For 12 crystals of space group Amm2 that contain silicon, the maximum zone-centre phonon frequency without LO shift and volume per atom were calculated with SevenNet-l3i5 using SevenNet. The results are collected in the following table. The column for mean atomic mass is computed from the formula of each crystal and is independent of the method used.

| crystal | max. phonon at Γ, no LO shift (cm⁻¹) | volume per atom (Å³) | mean atomic mass (u) |
|---|---|---|---|
| TiIrSi4 | 400.02 | 14.120 | 58.7 |
| Mg14SiAs | 234.66 | 21.934 | 27.7 |
| Ni3Ir2RuSi3 | 416.28 | 12.420 | 82.9 |
| Mg14SiPb | 224.24 | 22.728 | 36.0 |
| ZrTaSi4 | 385.27 | 15.816 | 64.1 |
| TiPdSi4 | 374.44 | 14.582 | 44.4 |
| Si3SnC4 | 805.93 | 11.822 | 31.4 |
| Si5Ge3 | 436.63 | 21.539 | 44.8 |
| TiNiSi4 | 450.60 | 13.373 | 36.5 |
| WMoSi3Ge | 454.97 | 14.118 | 72.8 |
| ZrTa3Si8 | 384.47 | 15.478 | 71.6 |
| HfTi4Ta5Si6 | 409.64 | 15.777 | 90.2 |

No crystal in the table exceeds the maximum zone-centre phonon frequency without LO shift of Si3SnC4, which is 805.93 cm⁻¹, and none falls below that of Mg14SiPb, which is 224.24 cm⁻¹. Crystals with a higher maximum zone-centre phonon frequency without LO shift tend to have a smaller volume per atom, although the relation is not strict. One departure from the trend concerns Si5Ge3 and TiPdSi4. With a maximum zone-centre phonon frequency without LO shift of 436.63 cm⁻¹, Si5Ge3 lies above TiPdSi4 at 374.44 cm⁻¹, but its volume per atom, 21.539 Å³, is larger than that of TiPdSi4, 14.582 Å³. The tendency likewise fails for WMoSi3Ge relative to Ni3Ir2RuSi3. With values of 454.97 cm⁻¹ and 416.28 cm⁻¹, the maximum zone-centre phonon frequency without LO shift of WMoSi3Ge is higher, whereas its volume per atom (14.118 Å³) is larger than that of Ni3Ir2RuSi3 (12.420 Å³).

The calculations give no indication of whether each of these crystals can be produced. Some of them have so far been described only in theory.